Minimum direct gap, electron affinity and ionisation energy for a set of films that contain aluminium

The following table gives calculated values for 12 films that contain aluminium: the minimum direct gap, electron affinity and ionisation energy, obtained with revPBE in SIESTA. These calculations use structures that had already been relaxed with PBE.

```
crystal            crystal structure    film  minimum direct gap (eV)  electron affinity (eV)  ionisation energy (eV)
Al2O3(0001)                     R-3c   8.8 Å                      4.9                   1.675                     6.5
LiAlO2(11-20)                   R-3m   7.1 Å                      3.4                   2.153                     5.5
NbAlO4(100)                     C2/m  17.5 Å                      3.2                   4.280                     7.4
AlGaO3(100)                     C2/m   5.2 Å                      2.3                   4.318                     6.6
Al2GaAs3(100)                  I-4m2   8.1 Å                      1.7                   3.840                     5.0
Al2Ga3P5(11-20)                  R3m   7.8 Å                      1.7                   3.930                     5.3
AlGa2Sb2As(11-20)               P3m1   4.3 Å                      1.6                   3.384                     4.9
Al4InSb5(11-20)                  R3m   8.9 Å                      1.3                   3.723                     4.6
Al4SbAsP2(11-20)                 R3m   8.1 Å                      1.2                   3.975                     4.9
Sc2AlN3(001)                    Immm   9.2 Å                      1.1                   1.812                     2.8
AlGaIn2Sb4(11-20)                R3m   9.1 Å                      1.0                   3.542                     4.5
CaAl2SiPb(11-20)                P3m1   4.3 Å                      0.8                   3.135                     3.9
```

The largest minimum direct gap belongs to Al2O3(0001), at 4.9 eV. The smallest minimum direct gap belongs to CaAl2SiPb(11-20), at 0.8 eV. On the whole, the ionisation energy and the minimum direct gap rise together: where the ionisation energy is higher, the minimum direct gap is mostly larger too. An exception can be seen in NbAlO4(100) and Al2O3(0001). With an ionisation energy of 7.4 eV against 6.5 eV, NbAlO4(100) has the higher ionisation energy, and still its minimum direct gap is smaller: 3.2 eV against 4.9 eV for Al2O3(0001). AlGaO3(100) and LiAlO2(11-20) also go against the tendency. The ionisation energy of AlGaO3(100) is higher, 6.6 eV compared with 5.5 eV, but its minimum direct gap is smaller, with 2.3 eV against 3.4 eV for LiAlO2(11-20). Al2O3(0001) and AlGaO3(100) have nearly the same ionisation energy (6.5 eV and 6.6 eV), but clearly different values of minimum direct gap: 4.9 eV and 2.3 eV.